For 8 crystals of space group I-4, we calculated the band gaps with LDA, using CP2K 2026.2. The results are collected in the table that follows. Before these calculations, each structure was relaxed with another method, PBE. The mean atomic mass in the table is not a result of the calculations. It follows directly from the chemical formula.

```
crystal     mean atomic mass (u)  band gap (eV)
In2HgSe4                  106.59           0.44
In2CdSe4                   93.99           0.74
ZnIn2Se4                   87.27           0.75
CrAgMoBiO8                 49.40           1.31
AlCuSiSe4                  62.07           1.56
K2CdSiSe4                  66.82           1.70
Mg2SiSnN4                  31.43           2.19
Zr2SiGeO8                  34.26           3.81
```

- The band gap and the mean atomic mass are broadly linked in an inverse way, in that crystals with a larger band gap mostly show a lower mean atomic mass.
- One exception is K2CdSiSe4. Its band gap of 1.70 eV is larger than the 1.31 eV of CrAgMoBiO8, but its mean atomic mass, at 66.82 u, is higher than that of CrAgMoBiO8, at 49.40 u.
- If we separate the 4 crystals that contain silicon from the rest, the mean band gap comes to 2.31 eV for that group and 0.81 eV for the others.
- The band gap ranges from 0.44 eV for In2HgSe4 up to 3.81 eV for Zr2SiGeO8.